Below are calculated values of Debye temperature, maximum zone-centre phonon frequency without LO shift, volume per atom and density for 10 crystals that contain cobalt. All calculations used SevenNet-0 in SevenNet.

| crystal | structure | elastic Debye temperature (K) | max. phonon at Γ, no LO shift (cm⁻¹) | volume per atom (Å³) | density (g/cm³) |
|---|---|---|---|---|---|
| CoHgPb4 | I422 | 81.89 | 154.2 | 25.9 | 11.613 |
| CoAuSn8 | C222 | 124.42 | 160.9 | 24.6 | 8.137 |
| CoCuAuPt | Pmm2 | 213.18 | 168.9 | 14.4 | 14.847 |
| CoAg2 | CdI2 type | 226.96 | 199.4 | 15.5 | 9.794 |
| AlCo | CsCl type | 514.75 | 247.2 | 11.6 | 6.131 |
| Fe2Co3Ni6Pt | Pm | 352.62 | 261.3 | 11.3 | 10.208 |
| Al2CoRh | Heusler | 358.34 | 283.0 | 12.7 | 7.044 |
| TaAlCoIr | P4mm | 247.35 | 308.6 | 13.7 | 13.871 |
| CoNi2RuSi8 | Cm | 228.19 | 339.9 | 13.7 | 5.077 |
| Co2Ni2Si3Ge | Pm | 376.37 | 373.6 | 12.3 | 6.606 |

AlCo has the highest Debye temperature in the table, 514.75 K, and CoHgPb4 the lowest, 81.89 K. Most crystals with a higher Debye temperature show a smaller volume per atom. Compare Co2Ni2Si3Ge and Fe2Co3Ni6Pt. The Debye temperature is 376.37 K for Co2Ni2Si3Ge and 352.62 K for Fe2Co3Ni6Pt, and the volume per atom is 12.3 Å³ for Co2Ni2Si3Ge and 11.3 Å³ for Fe2Co3Ni6Pt. The crystal with the higher Debye temperature thus has the larger volume per atom, against the tendency. Averaged over the 3 crystals that contain aluminium, the Debye temperature is 373.48 K. Over the remaining crystals it is 229.09 K.